Here, 16 crystals that contain hydrogen are listed with their mean nearest-neighbour distance, effective electron mass, density and minimum direct gap. Each value was computed with PBEsol in VASP.

```
crystal    structure  mean nearest-neighbour distance (Å)  electron mass (mₑ)  density (g/cm³)  minimum direct gap (eV)
Li3InH8N4        I-4                                 1.33               1.153            2.055                      1.2
RbAlH8N4        P4/n                                 1.22               0.409            2.216                      3.2
ScH3C3O6         R3m                                 1.27               1.147            2.708                      3.4
CsP2H5O8         P-1                                 1.33               0.501            2.791                      5.5
RbInH8N4        P4/n                                 1.24               0.407            2.811                      2.6
Li3TlH8N4        I-4                                 1.34               1.283            2.915                      1.7
NaHSe           Pbcm                                 1.96               0.261            3.040                      2.2
NaMgHBr2        P2/m                                 2.47               0.363            3.326                      3.8
CaLiGeHO4       P2_1                                 1.63               0.463            3.386                      4.1
CsH        rock salt                                 3.13               0.434            3.624                      2.0
NaAs3H2O9        P-1                                 1.56               0.505            3.720                      2.8
LiP2HO6          R32                                 1.64               0.395            4.085                      3.4
Cs2HF           R-3m                                 3.02               0.535            4.194                      3.4
LiAuH2S2          Pm                                 1.71               0.236            4.840                      0.7
YbYH2O4           Pm                                 1.60               0.444            6.527                      4.1
TaNbH2O6          R3                                 1.55               0.591            6.932                      2.8
```

- CsP2H5O8 has a minimum direct gap of 5.5 eV. This is the largest minimum direct gap in the table. LiAuH2S2 has the smallest minimum direct gap, at 0.7 eV.
- The minimum direct gap does not show a clear connection to the density here.
- A mean minimum direct gap of 3.7 eV is found for the 7 crystals that contain oxygen. The remaining crystals give a mean of 2.3 eV.